# Table of degree of spin polarisation near the Fermi level, density of states near the Fermi level and net spin moment per atom for crystals that contain nickel

This report covers 11 crystals that contain nickel. Their degree of spin polarisation near the Fermi level, density of states near the Fermi level and net spin moment per atom were obtained from r2SCAN calculations carried out with VASP 6.6.1. We did not relax the structures with the same method. They had been relaxed with LDA before these calculations. The mean atomic mass is not a calculated property here. It is taken straight from the composition given by the formula.

```
crystal     structure  degree of spin polarisation (%)  DOS within 0.2 eV of the Fermi level (states/eV per atom)  net moment per atom (μB)  mean atomic mass (u)
MnFe2NiB4          Pm                             19.6                                                      0.298                     0.448                    34
FeNiB2           Amm2                             21.9                                                      0.268                     0.333                    34
Fe3NiB2          Fmm2                             31.9                                                      0.416                     1.159                    41
MnFeNi6        P4/mmm                             39.7                                                      0.452                     1.323                    58
Fe3Ni3Pt2        P4mm                             54.3                                                      0.619                     1.466                    92
FeNi3Pt4        P-4m2                             56.0                                                      0.778                     0.867                   127
FeCoNiPt         P4mm                             58.8                                                      0.693                     1.458                    92
Fe2Ni3           C2/m                             65.5                                                      0.763                     1.511                    58
Co3Ni3Pt2        P4mm                             68.6                                                      0.892                     1.090                    93
Fe4CoNiPt2        R3m                             70.0                                                      0.854                     1.918                    91
Fe4CoNiPd2        R3m                             73.5                                                      0.890                     1.882                    69
```

If you compare two crystals from the table, the one with the higher degree of spin polarisation near the Fermi level usually also has the larger net spin moment per atom. The tendency does not hold for Co3Ni3Pt2 and Fe3Ni3Pt2. The degree of spin polarisation near the Fermi level of Co3Ni3Pt2 is higher, 68.6 % compared with 54.3 %, but its net spin moment per atom, 1.090 μB, is smaller than that of Fe3Ni3Pt2, 1.466 μB. If we split the table into the 3 crystals that contain boron and the rest, the mean net spin moment per atom comes out at 0.647 μB and 1.439 μB respectively.